**The density of states near the Fermi level and work function of films that contain gallium from calculation**

Table 1 lists the density of states near the Fermi level and work function of 7 films that contain gallium. I calculated all values with PBE+D3(BJ) in VASP 6.6.1. Before these calculations, I had relaxed all structures with PBEsol.

```
crystal            crystal structure                     film  DOS within 0.2 eV of the Fermi level (states/eV per atom)  work function (eV)
SrGaCu2(11-20)                  R-3m                    6.4 Å                                                        0.6                 3.4
Li2AlGa2As(11-20)               P3m1                    8.5 Å                                                        0.2                 3.8
Ga4In2Au3(0001)                P-3m1                   10.8 Å                                                        0.4                 4.0
Ga13C2(11-20)                   R-3m                    7.6 Å                                                        0.3                 4.1
GaSn2Bi3(001)                      –  10 Å, Ga at the surface                                                        0.5                 4.1
Ga2BSb2As(100)                  Imm2                    5.9 Å                                                        0.2                 4.7
Ga10Sn3C2(0001)                    –  12 Å, Sn at the surface                                                        0.5                 4.7
```

The density of states near the Fermi level and the work function show no consistent relation across these crystals.